For 11 crystals that contain nickel, I calculated the longitudinal speed of sound, Poisson's ratio, Young's modulus and Debye temperature with MACE-MPA-0, using MACE. The values are collected below.

| crystal | longitudinal speed of sound (km/s) | Poisson's ratio | Young's modulus (GPa) | elastic Debye temperature (K) |
|---|---|---|---|---|
| Cr3Fe3Ni2N2 (P-4m2) | 6.980 | 0.29 | 276.9 | 578.38 |
| CoNiSiGe (Pmn2_1) | 6.031 | 0.30 | 197.3 | 464.41 |
| NiCu5O8 (R-3m) | 5.943 | 0.39 | 104.6 | 393.44 |
| FeNi3Pd2 (P4mm) | 5.388 | 0.32 | 197.6 | 397.53 |
| NiIr (Imma) | 5.319 | 0.30 | 335.4 | 400.74 |
| Fe5Ni4Pt3 (Pm) | 5.000 | 0.31 | 211.4 | 370.40 |
| CoNiSi (half-Heusler) | 4.931 | 0.47 | 22.6 | 160.99 |
| NiPdPt (P3m1) | 4.581 | 0.34 | 189.2 | 309.53 |
| NiCu2Pt (I4/mmm) | 4.448 | 0.34 | 157.6 | 311.24 |
| GaNiPdAs (Pmn2_1) | 4.228 | 0.34 | 95.9 | 277.49 |
| Hf2MnNi (P4/mmm) | 4.219 | 0.29 | 167.3 | 303.33 |

The highest Young's modulus in the table belongs to NiIr (335.4 GPa), and the lowest to CoNiSi (22.6 GPa). On the whole, the Debye temperature follows the Young's modulus: where the Young's modulus is higher, the Debye temperature is usually higher too.

An exception is NiPdPt: its Young's modulus (189.2 GPa) is higher than that of NiCu5O8 (104.6 GPa), yet its Debye temperature (309.53 K) is lower than that of NiCu5O8 (393.44 K). Fe5Ni4Pt3 and CoNiSiGe form a further exception: Fe5Ni4Pt3 has the higher Young's modulus (211.4 GPa against 197.3 GPa), yet its Debye temperature of 370.40 K is lower than the 464.41 K of CoNiSiGe. Calculations of this kind do not establish whether all of these crystals can actually be made, and some of them exist only on paper.